Crystals that contain cobalt, calculated mean nearest-neighbour distance, longitudinal speed of sound, transverse speed of sound and bulk modulus

Listed are 11 crystals that contain cobalt with their mean nearest-neighbour distance, longitudinal speed of sound, transverse speed of sound and bulk modulus, as calculated with r2SCAN in the unnamed plane-wave code.

| crystal | structure | mean nearest-neighbour distance (Å) | longitudinal speed of sound (km/s) | transverse speed of sound (km/s) | bulk modulus (GPa) |
|---|---|---|---|---|---|
| Ti2Co3Ir3 | R-3m | 2.6169 | 5.920 | 3.3 | 275.05 |
| CoPt7 | Fm-3m | 2.7651 | 4.277 | 2.0 | 256.99 |
| AlCo2W | P4/mmm | 2.4756 | 6.331 | 3.7 | 250.22 |
| Co7Ni2 | P-31m | 2.4615 | 6.175 | 3.3 | 218.34 |
| Al5Co4Pt | P4/mmm | 2.4720 | 6.770 | 3.9 | 200.02 |
| Zn2CdCo6Si3 | Cmmm | 2.3769 | 6.264 | 3.5 | 193.40 |
| MgCo2O4 | Pmmn | 1.9088 | 6.966 | 3.3 | 176.31 |
| CdCo2Si | P4/mmm | 2.4318 | 5.816 | 3.2 | 174.45 |
| CoSn | P6/mmm | 2.5896 | 5.330 | 3.0 | 143.67 |
| LiAl2Co | Heusler | 2.5168 | 7.417 | 4.4 | 118.77 |
| Sc3CoCu2 | P-3m1 | 2.7113 | 5.484 | 2.8 | 105.44 |

Ti2Co3Ir3 has the highest bulk modulus in the table, 275.05 GPa. The lowest bulk modulus, 105.44 GPa, belongs to Sc3CoCu2. The bulk modulus varies without clear regard to the mean nearest-neighbour distance. With almost equal mean nearest-neighbour distance, 2.6169 Å for Ti2Co3Ir3 and 2.5896 Å for CoSn, the two differ clearly in bulk modulus: 275.05 GPa against 143.67 GPa.